Table of density of states near the Fermi level and outward shift of the neighbours for sulfur vacancies in crystals that contain sulfur

Calculated with r2SCAN+D3(BJ) in the unnamed plane-wave code, the density of states near the Fermi level and outward shift of the neighbours of 10 sulfur vacancies in crystals that contain sulfur are collected in the table below.

```
crystal      crystal structure                                      defect  DOS within 0.4 eV of the Fermi level (states/eV per atom)  mean outward shift of neighbours (Å)
TaMo3S8                   Pmm2   S vacancy (site 1 of 4), cell of 23 atoms                                                      0.288                                 -0.02
Ta2WMoS8                    Cm   S vacancy (site 7 of 8), cell of 23 atoms                                                      0.398                                  0.07
Zr3Te2S4                  P3m1   S vacancy (site 2 of 4), cell of 35 atoms                                                      0.305                                  0.04
TaWSeS3                   P3m1   S vacancy (site 2 of 6), cell of 35 atoms                                                      0.363                                 -0.01
Nb2Sn2SeS7                P3m1   S vacancy (site 6 of 7), cell of 35 atoms                                                      0.303                                  0.38
NbWMo2S8                    Cm   S vacancy (site 6 of 8), cell of 23 atoms                                                      0.228                                 -0.02
TaWMoS6                   P3m1   S vacancy (site 1 of 6), cell of 35 atoms                                                      0.141                                  0.16
ZrHf2Nb2S10                 Cm  S vacancy (site 4 of 10), cell of 29 atoms                                                      0.227                                  0.32
TaWMo2S8                  Imm2   S vacancy (site 2 of 4), cell of 23 atoms                                                      0.281                                 -0.02
NbWSeS3                     Cm   S vacancy (site 6 of 6), cell of 23 atoms                                                      0.340                                 -0.15
```

The largest outward shift of the neighbours in the table belongs to the S vacancy in Nb2Sn2SeS7 (0.38 Å), the smallest to the S vacancy in NbWSeS3 (-0.15 Å). There is no clear link between outward shift of the neighbours and density of states near the Fermi level among these crystals. Averaged over the 6 crystals that contain tungsten, the outward shift of the neighbours is 0.01 Å. For the rest it is 0.18 Å.